Below are 9 crystals that contain gallium. For each one, VASP 6.6.1 calculations at the AM05 level give the minimum direct gap and transverse speed of sound shown.

```
crystal      structure  minimum direct gap (eV)  transverse speed of sound (km/s)
GaN           P6_3/mmc                    1.521                               3.8
ScGaCu2O4        P-3m1                    1.560                               3.1
GaAs       zinc blende                    0.457                               2.9
GaN        zinc blende                    1.827                               4.2
GaP           wurtzite                    1.342                               3.6
AlGa2Sb3         I-4m2                    0.368                               2.5
AlGa2As3         I-4m2                    0.859                               3.0
GaInCu2O4        P-3m1                    1.013                               2.6
GaN           wurtzite                    2.010                               4.2
```

Split the table into the 3 crystals that contain nitrogen and the rest. The mean transverse speed of sound is 4.1 km/s in the first group and 3.0 km/s in the second. In general, a higher transverse speed of sound goes with a larger minimum direct gap in this table. Compare GaN (P6_3/mmc) and ScGaCu2O4: the transverse speed of sound is 3.8 km/s for GaN (P6_3/mmc) and 3.1 km/s for ScGaCu2O4, while the minimum direct gap is 1.521 eV and 1.560 eV. So GaN (P6_3/mmc) has the higher transverse speed of sound but a smaller minimum direct gap.